Computed band gaps for crystals that contain aluminium

This table gives calculated values, not measured ones: the band gaps of 14 crystals that contain aluminium, obtained with G0W0@PBE in ABINIT. Before these calculations, we relax all crystal structures with PBE. The calculations do not produce the mean atomic mass. It comes directly from the chemical formula.

```
crystal            mean atomic mass (u)  band gap (eV)
AlGa2P3 (P3m1)                     43.2           2.23
AlSb2AsP2 (P3m1)                   67.9           0.85
AlBN2 (P3m1)                       16.5           5.58
AlGa2AsP2 (P3m1)                   50.5           1.70
GaAlN2 (P3m1)                      31.2           3.86
AlN (P6_3/mmc)                     20.5           4.58
AlSb (wurtzite)                    74.4           1.44
AlP (zinc blende)                  29.0           2.37
TaAlO4 (Cmmm)                      45.3           3.54
Al2GaSb3 (P3m1)                    81.5           0.82
AlBPN (P3m1)                       20.7           2.24
Al3SbAsP (P3m1)                    51.4           1.10
YAlGaN3 (P3m1)                     37.9           1.77
NbAlO4 (P-4m2)                     30.6           3.36
```

A higher mean atomic mass tends to go with a smaller band gap in this table. Counter to this tendency, the band gap of GaAlN2 (3.86 eV) is larger than that of AlBPN (2.24 eV), even though the mean atomic mass of GaAlN2 is higher (31.2 u vs 20.7 u). The 4 crystals that contain antimony have a mean band gap of 1.05 eV, the others a mean of 3.12 eV.